Results for point defects in crystals that contain cadmium: distance to the site's neighbours and maximum gap near the Fermi level

For this report I calculated the distance to the site's neighbours and maximum gap near the Fermi level of 9 point defects in crystals that contain cadmium with PBEsol, using CP2K, and the results are collected in the table.

```
crystal,crystal structure,defect,mean distance to neighbours (Å),max. gap near the Fermi level (eV)
Y2CdP2Br2,R3m,25% Se,2.8439,0.22
CdAg2SnSe2S2,Fmm2,"Br-doped, cell of 32 atoms",2.8779,0.44
ZnCdTe2,P-4m2,"Ga-doped, cell of 32 atoms",2.7606,0.47
Cd4Te3Se,P-43m,"P-doped, cell of 32 atoms",2.5116,0.48
Zn2CdSe3,P3m1,"In-doped, cell of 24 atoms",2.6701,0.50
Sc2CdS4,spinel,"Zn-doped, cell of 28 atoms",2.3705,0.69
CdHgPI,Pmm2,25% Al,2.3805,0.72
CdS,zinc blende,"Re-doped, cell of 32 atoms",2.2634,1.16
Al2CdS4,I-4,10% Si,2.1608,2.59
```

I found the largest distance to the site's neighbours for Br-doped CdAg2SnSe2S2, at 2.8779 Å, while the smallest belongs to Al2CdS4 with 10% Si, at 2.1608 Å. The distance to the site's neighbours and the maximum gap near the Fermi level mostly move in opposite directions: when the distance to the site's neighbours is larger, the maximum gap near the Fermi level is usually smaller. I noticed at least one case that does not fit. With 2.8779 Å, the distance to the site's neighbours of Br-doped CdAg2SnSe2S2 is larger than the 2.8439 Å of Y2CdP2Br2 with 25% Se, but the maximum gap near the Fermi level of Br-doped CdAg2SnSe2S2 is larger, at 0.44 eV against 0.22 eV. The mean distance to the site's neighbours is 2.6865 Å among the 3 crystals that contain selenium and 2.4633 Å among those that do not.